# A comparison of formation energy and mean nearest-neighbour distance in crystals of space group Pmn2_1

The table below lists the formation energy and mean nearest-neighbour distance of 17 crystals of space group Pmn2_1, calculated with SevenNet-0 in SevenNet. The column for mean atomic mass is derived from the chemical formulae rather than from the calculations.

| crystal | mean atomic mass (u) | formation energy (eV/atom) | mean nearest-neighbour distance (Å) |
|---|---|---|---|
| HfSnO4 | 60.2 | -2.634 | 2.09 |
| CoIrSi2 | 76.8 | -0.631 | 2.36 |
| FePI | 71.2 | -0.106 | 2.40 |
| IrRuSiGe | 98.5 | -0.517 | 2.45 |
| CoRuSiGe | 65.2 | -0.418 | 2.38 |
| LiAgH2 | 29.2 | -0.095 | 1.82 |
| CaSO4 | 22.7 | -2.222 | 1.62 |
| YTaO4 | 55.6 | -3.158 | 1.96 |
| MgZn3O4 | 35.6 | -1.772 | 2.00 |
| InAlN2 | 42.5 | -0.625 | 1.97 |
| Ti2Pd2SiGe | 68.2 | -0.811 | 2.52 |
| Mo2AsP | 74.4 | -0.532 | 2.49 |
| Ti2Ni2SiGe | 52.3 | -0.799 | 2.42 |
| CdHgS2 | 94.3 | -0.381 | 2.58 |
| TiSiO4 | 23.3 | -2.808 | 1.84 |
| SiGeO4 | 27.5 | -2.121 | 1.83 |
| Ti2Pt2SiGe | 97.8 | -0.932 | 2.53 |

Crystals with a larger mean nearest-neighbour distance tend to have a higher mean atomic mass as well, although the trend is not without exceptions. One departure from the trend concerns Ti2Pd2SiGe and CoIrSi2. With 2.52 Å against 2.36 Å, Ti2Pd2SiGe has the larger mean nearest-neighbour distance, but its mean atomic mass (68.2 u) is lower than that of CoIrSi2 (76.8 u). A further exception concerns MgZn3O4 and YTaO4: MgZn3O4 has the larger mean nearest-neighbour distance (2.00 Å against 1.96 Å), yet its mean atomic mass is lower than that of YTaO4 (35.6 u against 55.6 u). Moving down the group for the element that varies gives Ti2Ni2SiGe 2.42 Å, Ti2Pd2SiGe 2.52 Å, Ti2Pt2SiGe 2.53 Å, with an increase in mean nearest-neighbour distance at every step.

It should be kept in mind that such calculations do not show whether every one of these crystals can be synthesised. Some are known only on paper.